# Crystals that contain lead: minimum optical phonon frequency, volume per atom, maximum zone-centre phonon frequency without LO shift and density

So far, 12 crystals that contain lead have been calculated with PBE in VASP, and their minimum optical phonon frequency, volume per atom, maximum zone-centre phonon frequency without LO shift and density are listed in the table.

\begin{tabular}{lrrrrr}
\hline
crystal & structure & min. optical phonon at Γ (cm⁻¹) & volume per atom (Å³) & max. phonon at Γ, no LO shift (cm⁻¹) & density (g/cm³) \\
\hline
AgAuPb2 & Heusler & 49 & 24.512 & 68 & 12.2 \\
Cs2GePbI6 & P4/mmm & -100 & 47.946 & 108 & 4.5 \\
Mg2Pb & antifluorite & 165 & 27.555 & 194 & 5.1 \\
SiPb3 & P3m1 & 11 & 36.932 & 245 & 7.3 \\
GePb & P-3m1 & 14 & 30.730 & 254 & 7.6 \\
Si3Ge4Pb & Amm2 & 23 & 24.388 & 372 & 5.0 \\
GePb2C & P3m1 & 32 & 25.952 & 411 & 8.0 \\
SnPbSO2 & P4/mmm & -145 & 17.597 & 587 & 7.4 \\
Li2PbTeO6 & R3 & 137 & 11.419 & 664 & 6.5 \\
HgPb2TeO6 & Fm-3m & -211 & 15.126 & 688 & 9.2 \\
ScTaPb2O6 & P4/mmm & -143 & 13.785 & 732 & 8.9 \\
Si2PbN4 & I-42d & 106 & 12.047 & 890 & 6.3 \\
\hline
\end{tabular}

Looking across the table, maximum zone-centre phonon frequency without LO shift tends to fall as volume per atom rises, although the trend is not strict. For SiPb3 and AgAuPb2, things go the other way: SiPb3 leads in volume per atom with 36.932 Å³ against 24.512 Å³, but its maximum zone-centre phonon frequency without LO shift is higher, at 245 cm⁻¹ compared with 68 cm⁻¹. For volume per atom, the range runs from 11.419 Å³ for Li2PbTeO6 up to 47.946 Å³ for Cs2GePbI6. The 4 crystals that contain oxygen have a mean volume per atom of 14.482 Å³, and the others one of 28.758 Å³.

In the phonon table, negative frequencies stand for imaginary ones. Where they appear, the structure is not stable in this form.